# Elastic constant C44, electronic permittivity and static permittivity calculated for crystals that contain phosphorus

The values in the table were obtained from PBE calculations in the unnamed code and cover the elastic constant C44, electronic permittivity and static permittivity of 6 crystals that contain phosphorus.

```
crystal	C44 (GPa)	electronic relative permittivity	static relative permittivity
ScPS4 (I-4)	6.53	5.491	9.30
Al2AsP (R3m)	38.23	8.762	10.95
ScAlP2 (P3m1)	11.12	8.771	12.59
AlInP2 (P3m1)	30.57	9.240	11.84
Al3BP4 (P-43m)	73.12	9.248	11.07
GaP (zinc blende)	64.49	10.627	12.86
```

Across the table, the elastic constant C44 was generally higher for crystals whose electronic permittivity was higher. ScAlP2 did not follow this tendency. Its electronic permittivity was higher than that of Al2AsP (8.771 against 8.762), yet its elastic constant C44 was lower, at 11.12 GPa against 38.23 GPa. A nearly equal electronic permittivity did not mean a similar elastic constant C44: Al2AsP (8.762) and ScAlP2 (8.771) gave an elastic constant C44 of 38.23 GPa and 11.12 GPa, respectively.